# Crystals that contain tellurium and their maximum zone-centre phonon frequency without LO shift and formation energy

Here you find calculated maximum zone-centre phonon frequency without LO shift and formation energy for 10 crystals that contain tellurium. The method is MACE-MPA-0, and the program is MACE. Keep in mind that some of these crystals exist only on paper. Calculations like these cannot tell whether all of them can be made.

| crystal | structure | max. phonon at Γ, no LO shift (cm⁻¹) | formation energy (eV/atom) |
|---|---|---|---|
| Zn3PbTe4 | Pm-3m | 136.6 | -0.16 |
| CdSnTe2 | R-3m | 116.3 | -0.33 |
| Sr4Te3Se | Pm-3m | 128.5 | -1.82 |
| NaGaTeSe | P4mm | 135.5 | -0.33 |
| RbYTeO | Pmm2 | 360.9 | -1.85 |
| Al3Te4 | Fd-3m | 304.3 | -0.40 |
| Cs2Zn3TeN2 | P6/mmm | 636.5 | -0.17 |
| HfMoTe2Se2 | P2/m | 205.1 | -0.63 |
| Mg3Te2Se | P-6m2 | 287.8 | -0.88 |
| CsAlTeS | Pmm2 | 340.3 | -0.83 |

The formation energy spans from -1.85 eV/atom for RbYTeO to -0.16 eV/atom for Zn3PbTe4. We find no clear link between formation energy and maximum zone-centre phonon frequency without LO shift in this data. The formation energy of Sr4Te3Se is -1.82 eV/atom. That of RbYTeO is -1.85 eV/atom, almost the same. Still, their maximum zone-centre phonon frequency without LO shift values differ clearly: 128.5 cm⁻¹ and 360.9 cm⁻¹.